**Calculated Fermi velocity, density of states near the Fermi level and formation energy of crystals of space group P4/mmm**

For 11 crystals of space group P4/mmm, I calculated the Fermi velocity, density of states near the Fermi level and formation energy with LDA in SIESTA. The results are in the table below.

```
crystal  mean Fermi velocity (×10⁵ m/s)  DOS within 0.2 eV of the Fermi level (states/eV per atom)  formation energy (eV/atom)
NiAgRu2                             3.2                                                      1.273                        0.53
CuPbSe2                             5.4                                                      0.569                       -0.02
Zr2HfFe                             3.1                                                      1.177                       -0.09
TaW2Mo                              8.2                                                      0.377                       -0.09
HfTi2Fe                             3.0                                                      1.059                       -0.19
Ga2Pt                               7.2                                                      0.498                       -0.26
TaAlCo2                             3.9                                                      0.688                       -0.48
TiNbB2                              6.8                                                      0.343                       -0.55
TaNbC2                              8.8                                                      0.330                       -0.71
ZrTaC2                              7.6                                                      0.281                       -0.86
ZrTiC2                              5.0                                                      0.156                       -0.88
```

The Fermi velocity ranges from 3.0 ×10⁵ m/s for HfTi2Fe to 8.8 ×10⁵ m/s for TaNbC2. The Fermi velocity and the density of states near the Fermi level tend to move in opposite directions: crystals with a higher Fermi velocity mostly show a lower density of states near the Fermi level. This does not hold for TaW2Mo and ZrTiC2. The Fermi velocity of TaW2Mo is higher, at 8.2 ×10⁵ m/s against 5.0 ×10⁵ m/s, but its density of states near the Fermi level is higher, at 0.377 states/eV per atom against 0.156 states/eV per atom.